The table below lists the distance to the site's neighbours and change in volume per atom of 12 point defects in crystals that contain aluminium, calculated with MACE-MPA-0+D3(BJ) in MACE.

| crystal | crystal structure | defect | mean distance to neighbours (Å) | change in volume (%) |
|---|---|---|---|---|
| ScAlGaN3 | P3m1 | Si-doped, cell of 36 atoms | 1.790 | -1.5 |
| Al3SbAs2 | P3m1 | Si-doped, cell of 24 atoms | 2.414 | -1.7 |
| AlP | wurtzite | 25% Sn | 2.520 | 5.1 |
| Al2PN | R3m | 12.5% O | 2.071 | 0.9 |
| GaAlSb2 | R3m | Ge-doped, cell of 28 atoms | 2.478 | -1.2 |
| GaAlN2 | P3m1 | Mg-doped, cell of 32 atoms | 2.022 | 1.0 |
| ScAlN2 | R-3m | Zn-doped, cell of 32 atoms | 2.176 | 1.5 |
| ScAl2Ga3N6 | P31m | 16.7% Pb | 2.223 | 4.1 |
| AlGaCu2O4 | P-3m1 | Sn-doped, cell of 32 atoms | 2.065 | 3.0 |
| ScAl2N3 | P6_3mc | 16.7% C | 2.016 | 1.4 |
| AlGaIn2O6 | Cm | Zn-doped, cell of 30 atoms | 1.946 | 0.3 |
| AlGaIn2As4 | R3m | Si-doped, cell of 32 atoms | 2.443 | -0.6 |

The change in volume per atom and the distance to the site's neighbours do not appear to be related in any clear way for these crystals. At the top of the range for change in volume per atom is AlP with 25% Sn, with 5.1 %. At the bottom is Si-doped Al3SbAs2, with -1.7 %.